Calculated electron affinity, ionisation energy and band gap for films with (11-20) faces

For this exercise we calculated the electron affinity, ionisation energy and band gap of 6 films with (11-20) faces with LDA, using GPAW, and collected the results in the table. The crystal structures had been relaxed with PBEsol before these calculations.

```
crystal,crystal structure,film,electron affinity (eV),ionisation energy (eV),band gap (eV)
GaBSb2(11-20),R3m,8.0 Å,4.4,4.752,0.360
MgSiAs2(11-20),–,"10 Å, As at the surface",4.5,4.906,0.392
GaInP2(11-20),R3m,7.9 Å,4.3,5.243,0.923
MgBeO2(11-20),P3m1,4.5 Å,2.5,5.775,3.230
AlP(11-20),wurtzite,13.5 Å,4.2,5.889,1.644
Al2O3(11-20),R-3,9.6 Å,4.1,7.688,3.624
```

In most cases, the crystal with the larger band gap also has the higher ionisation energy. A counterexample is found in MgBeO2(11-20) and AlP(11-20): 3.230 eV against 1.644 eV in band gap, so MgBeO2(11-20) has the larger band gap, but 5.775 eV against 5.889 eV in ionisation energy, so its ionisation energy is lower. The ionisation energy is highest for Al2O3(11-20), at 7.688 eV, and lowest for GaBSb2(11-20), at 4.752 eV.